Here you find calculated minimum direct gaps for 18 crystals that contain arsenic. The method is PBEsol, and the program is GPAW. We did not relax the structures with the same method. The relaxation was done before, with PBE. No calculation is needed for the mean atomic mass. The formula gives it.

\begin{tabular}{lrrr}
\hline
crystal & structure & mean atomic mass (u) & minimum direct gap (eV) \\
\hline
Al2GaAs2P & Imm2 & 51 & 1.473 \\
Al3SbAs2 & P3m1 & 59 & 0.534 \\
BaCaYAsO6 & F-43m & 44 & 3.349 \\
Ga2AsP & P-4m2 & 61 & 0.773 \\
SrAs2H4O8 & P-1 & 25 & 3.845 \\
Al2InAs2P & Imm2 & 58 & 1.235 \\
Ba2NaLiAs2 & P-62m & 76 & 0.629 \\
Ga8As7P & Cm & 70 & 0.304 \\
Al3As2PO12 & C2 & 25 & 4.070 \\
LiCdAsO4 & I-4 & 37 & 2.964 \\
GaAs & wurtzite & 72 & 0.175 \\
Ga2B3As2N3 & Cm & 36 & 0.916 \\
OsAs2 & Pnnm & 113 & 0.870 \\
LiAsO2 & R-3m & 28 & 1.545 \\
Al3Ga2As3P2 & Cm & 51 & 1.415 \\
RuAs2 & Pnnm & 84 & 0.749 \\
CsAu3AsCl & P3m1 & 139 & 0.759 \\
AlGa2As3 & I-4m2 & 65 & 0.612 \\
\hline
\end{tabular}

Compare the mean atomic mass and minimum direct gap columns. Mostly, where the mean atomic mass is higher, the minimum direct gap is smaller. The trend is not strict. For OsAs2 the mean atomic mass is 113 u, for Al3SbAs2 it is 59 u. So OsAs2 has the higher mean atomic mass. But the minimum direct gap of OsAs2 (0.870 eV) is larger than that of Al3SbAs2 (0.534 eV). Split the table into two groups. The 5 crystals that contain oxygen have a mean minimum direct gap of 3.155 eV. The rest have a mean of 0.803 eV. Al3As2PO12 has the largest minimum direct gap in the table, with 4.070 eV. GaAs has the smallest minimum direct gap, with 0.175 eV.